### Volume per atom, density and formation energy of selected crystals of space group P2/m

We report the volume per atom, density and formation energy of 9 crystals of space group P2/m. All values were obtained from r2SCAN calculations performed with VASP.

| crystal | volume per atom (Å³) | density (g/cm³) | formation energy (eV/atom) |
|---|---|---|---|
| SiGeSn2 | 28.10 | 4.99 | 0.194 |
| Sn6SeS5 | 24.98 | 5.27 | -0.395 |
| Sn4TeSeS2 | 26.85 | 5.76 | -0.355 |
| TiNbN2 | 10.27 | 6.82 | -1.581 |
| Hf3TiO8 | 11.91 | 8.27 | -3.739 |
| Hf3WO8 | 12.18 | 9.63 | -3.309 |
| TiTaC2 | 10.69 | 9.82 | -0.950 |
| HfTiTa4Nb4C10 | 11.23 | 10.66 | -0.803 |
| HfTiTaNbN4 | 10.65 | 10.84 | -1.547 |

The density generally runs counter to the volume per atom, being lower in crystals whose volume per atom is larger. One departure from the trend concerns HfTiTa4Nb4C10 and TiNbN2: the volume per atom of HfTiTa4Nb4C10 is larger (11.23 Å³ versus 10.27 Å³), yet its density (10.66 g/cm³) is higher than that of TiNbN2 (6.82 g/cm³).

The atoms of HfTiTa4Nb4C10 occupy more space than those of TiNbN2, yet HfTiTa4Nb4C10 is denser. The explanation lies in the heavier atoms of HfTiTa4Nb4C10, whose mean atomic mass of 72.1 u exceeds the 42.2 u of TiNbN2. The volume per atom ranges from 10.27 Å³ for TiNbN2 to 28.10 Å³ for SiGeSn2.